## A table of films with (100) faces and their minimum direct gap, surface energy relative to the bulk and H2 and ionisation energy

We calculated the minimum direct gap, surface energy relative to the bulk and H2 and ionisation energy for 6 films with (100) faces with LDA in CP2K 2026.2, and the results are listed below.

```
crystal,crystal structure,film,minimum direct gap (eV),surface energy against bulk and H2 (J/m²),ionisation energy (eV)
GeSn(100),Pmma,"4.3 Å, H-capped",1.954,0.199,4.74
Si3Ge(100),Fmm2,"7.8 Å, H-capped",1.367,0.064,4.68
Si3Sn(100),Pmma,"8.0 Å, H-capped",0.706,-0.041,4.50
SiGe4(100),C2/m,"17.1 Å, H-capped",0.951,0.181,4.27
SiGe5(100),Imm2,"8.0 Å, H-capped",1.190,0.144,4.14
SiGe(100),Iba2,"10.2 Å, H-capped",0.215,0.030,3.89
```

There is a tendency here: a larger minimum direct gap usually goes along with a higher surface energy relative to the bulk and H2. The trend is not followed by Si3Ge(100) and SiGe4(100). The minimum direct gap of Si3Ge(100) is larger (1.367 eV, against 0.951 eV for SiGe4(100)), while the surface energy relative to the bulk and H2 of Si3Ge(100), at 0.064 J/m², is lower than the 0.181 J/m² of SiGe4(100). The highest surface energy relative to the bulk and H2 belongs to GeSn(100) (0.199 J/m²), and the lowest to Si3Sn(100) (−0.041 J/m²).